Listed: longitudinal speed of sound, lattice parameter a, elastic constant C11 and elastic constant C44 of 7 crystals of space group F-43m that contain tungsten. All values were calculated with SevenNet-0 in SevenNet 0.13.0.

| crystal | longitudinal speed of sound (km/s) | a (Å) | C11 (GPa) | C44 (GPa) |
|---|---|---|---|---|
| TiNiWMo | 5.079 | 6.16 | 254.75 | 70.0 |
| TaCoW2 | 4.532 | 6.26 | 319.07 | 54.9 |
| TaW2Mo | 4.518 | 6.42 | 328.72 | 42.4 |
| TiTaW2 | 4.295 | 6.43 | 275.74 | 30.3 |
| TaNbW2 | 4.593 | 6.49 | 320.86 | 45.7 |
| NbCo4W | 5.275 | 6.69 | 295.02 | 75.9 |
| TaNbW4 | 4.481 | 7.49 | 299.32 | 69.5 |

The longitudinal speed of sound and the elastic constant C44 tend to increase together. Against the tendency, the elastic constant C44 of TaNbW2 is lower than that of TaNbW4 (45.7 GPa against 69.5 GPa), although TaNbW2 has the higher longitudinal speed of sound (4.593 km/s against 4.481 km/s). A clear difference in the elastic constant C44 (42.4 GPa against 69.5 GPa) is found between TaW2Mo and TaNbW4, despite almost equal longitudinal speeds of sound (4.518 km/s against 4.481 km/s).